# Computed values for films with (100) faces: minimum direct gap and ionisation energy

Using PBE0@PBE as implemented in GPAW 26.7.0, the minimum direct gap and ionisation energy were computed for 7 films with (100) faces. The table summarizes these values. The atomic positions and cell shapes were optimized in advance with another method, PBEsol.

```json
[
  {"crystal": "Ga5SbAs4(100)", "crystal structure": "Imm2", "film": "6.1 Å", "minimum direct gap (eV)": 1.54, "ionisation energy (eV)": 5.58},
  {"crystal": "SnO2(100)", "crystal structure": "rutile", "film": "11.9 Å", "minimum direct gap (eV)": 3.86, "ionisation energy (eV)": 9.72},
  {"crystal": "GaAlN2(100)", "crystal structure": "P-4m2", "film": "14.1 Å", "minimum direct gap (eV)": 4.28, "ionisation energy (eV)": 7.02},
  {"crystal": "SrCaO4(100)", "crystal structure": "I422", "film": "9.7 Å", "minimum direct gap (eV)": 4.78, "ionisation energy (eV)": 5.46},
  {"crystal": "HfO2(100)", "crystal structure": "P4_2/nmc", "film": "5.3 Å", "minimum direct gap (eV)": 4.94, "ionisation energy (eV)": 6.18},
  {"crystal": "ZrO2(100)", "crystal structure": "P2_1/c", "film": "5.1 Å", "minimum direct gap (eV)": 5.99, "ionisation energy (eV)": 8.90},
  {"crystal": "BaCaH2Cl2(100)", "crystal structure": "–", "film": "9 Å, Ca at the surface", "minimum direct gap (eV)": 6.03, "ionisation energy (eV)": 7.07}
]
```

Of all the entries, Ga5SbAs4(100) shows the smallest minimum direct gap and BaCaH2Cl2(100) the largest, with values of 1.54 eV and 6.03 eV respectively. For the crystals listed, the ionisation energy and the minimum direct gap appear to vary independently of each other.